## Results for crystals of space group R-3m: shear modulus, minimum optical phonon frequency and bulk modulus

The table lists the shear modulus, minimum optical phonon frequency and bulk modulus of 14 crystals of space group R-3m, calculated with EAM in LAMMPS.

```
crystal    shear modulus (GPa)  min. optical phonon at Γ (cm⁻¹)  bulk modulus (GPa)
Ni3Au                     40.6                               55                 132
Mg2Cu3Au                  32.5                               38                 102
Al5Ag2                    28.0                               44                  87
Ni6Pt                     72.0                               47                 179
W2Mo5                    133.0                              150                 296
Zr2Ta3                    53.7                              105                 156
Cu4Pt                     40.8                               47                 138
TiTaW2Mo4                108.5                              110                 247
CoNiCu2                   68.0                               90                 142
Zr2FePd3                  59.9                               49                 202
Fe3Ni4Pt                  57.7                               97                 172
Ta7Ni6                    40.8                               32                 150
CoCu                      61.0                              122                 140
Co2Au3                    43.9                               40                 176
```

The lowest minimum optical phonon frequency in the table belonged to Ta7Ni6 (32 cm⁻¹), the highest to W2Mo5 (150 cm⁻¹). On the whole, the minimum optical phonon frequency rose with the shear modulus, though not in every case. Ni6Pt and Zr2Ta3 went against this. Ni6Pt had the higher shear modulus, 72.0 GPa against 53.7 GPa, but its minimum optical phonon frequency, 47 cm⁻¹, was lower than the 105 cm⁻¹ of Zr2Ta3.